The following table contains calculated values of the band gaps for 10 crystals that contain indium. The calculations were performed in FLEUR MaX-R8.1 with PBEsol. All crystal structures had been relaxed with r2SCAN before the present calculations were made. Unlike the other columns, the mean atomic mass derives from the chemical formula alone.

```
crystal     structure  mean atomic mass (u)  band gap (eV)
In2Ni3Au       P6/mmm                   100           0.00
InCu2            C2/m                    81           0.00
In2SbP           P3m1                    96           0.00
In3Sb2P        I4/mmm                   103           0.00
InSnTe2        P4/mmm                   122           0.00
Al2InSbAs2       Imm2                    73           0.39
AlGaIn4N6          Cm                    53           0.61
ZnIn2O4        spinel                    51           1.29
Sc3AlIn2N6         Cm                    40           1.35
Cs2LiInCl6       R-3m                    60           3.26
```

In general, crystals with a higher mean atomic mass have a smaller band gap, although the relation is not strict. The tendency is not followed by Cs2LiInCl6 and ZnIn2O4. Here Cs2LiInCl6 has the higher mean atomic mass, 60 u compared with 51 u, while its band gap of 3.26 eV is larger than the value of 1.29 eV for ZnIn2O4.